## On the band gaps of crystals that contain aluminium

The following table holds calculated band gaps for 12 crystals that contain aluminium. The calculations used LDA and were run in Quantum ESPRESSO 7.5. Before these calculations, the structures were relaxed with PBE+D3(BJ). The mean atomic mass requires no calculation of the crystal. It follows from the formula alone.

```
crystal,mean atomic mass (u),band gap (eV)
VAlAs2I2 (Cm),80.26,0.00
AlAuO2 (P4/mmm),63.99,0.00
AlB3PN3 (P3m1),16.55,0.00
Al4O3 (P2_1/m),22.28,0.00
Al3B5N8 (P3m1),15.44,0.00
AlB5As6 (Amm2),44.21,0.31
Al2B4SbN5 (Amm2),24.08,0.57
Al4Te2SeS (P31m),59.27,0.74
Al2B4PN5 (Amm2),16.52,0.85
NbAlBr2N2 (Pm),51.28,0.91
AlAsSe2S2 (P-4),53.99,1.06
ScAlO3 (P3m1),23.99,3.49
```

The mean atomic mass does not follow the band gap in any recognisable way within this table.